The table lists gap between filled and empty levels, outward shift of the neighbours and maximum shift of a host atom for 9 point defects in crystals that contain germanium. All values were calculated with PBEsol in Quantum ESPRESSO.

| crystal | crystal structure | defect | gap between filled and empty levels (eV) | mean outward shift of neighbours (Å) | max. shift of a host atom (Å) |
|---|---|---|---|---|---|
| Mg2Ge | antifluorite | Mg vacancy, cell of 23 atoms | 0.0 | 0.034 | 0.127 |
| Ge2SiN4 | Pm | Ge vacancy (site 4 of 4), cell of 27 atoms | 0.0 | 0.001 | 0.222 |
| Si2Ge | P3m1 | Si vacancy (next to 1 Ge and 3 Si), cell of 23 atoms | 0.0 | -0.205 | 0.573 |
| Hf2SiGeO8 | I-4 | O vacancy (next to 1 Ge), cell of 23 atoms | 3.2 | -0.343 | 0.345 |
| Si5Ge2 | R-3m | Ge vacancy (next to 1 Ge and 3 Si), cell of 41 atoms | 0.0 | -0.387 | 0.601 |
| Si3Ge3N8 | C2 | Ge-on-Si antisite (site 2 of 2), cell of 28 atoms | 2.9 | 0.090 | 0.093 |
| Si5GeN8 | Pm | N vacancy (site 2 of 8), cell of 27 atoms | 0.5 | -0.089 | 0.218 |
| SiGeO4 | Pc | Si vacancy, cell of 23 atoms | 1.2 | -0.252 | 0.733 |
| TiNiGe | Pnma | Ti-on-Ge antisite, cell of 24 atoms | 0.0 | 0.025 | 0.108 |

The maximum shift of a host atom ranges from 0.093 Å for the Ge-on-Si antisite in Si3Ge3N8 to 0.733 Å for the Si vacancy in SiGeO4. As a rule, the outward shift of the neighbours is smaller in crystals whose maximum shift of a host atom is larger.

The tendency does not hold for every pair. For the Mg vacancy in Mg2Ge, the maximum shift of a host atom is larger than for the Ti-on-Ge antisite in TiNiGe (0.127 Å and 0.108 Å), but the outward shift of the neighbours is larger (0.034 Å and 0.025 Å). Averaged over the 3 crystals that contain nitrogen, the maximum shift of a host atom is 0.178 Å. Averaged over the others, it is 0.414 Å.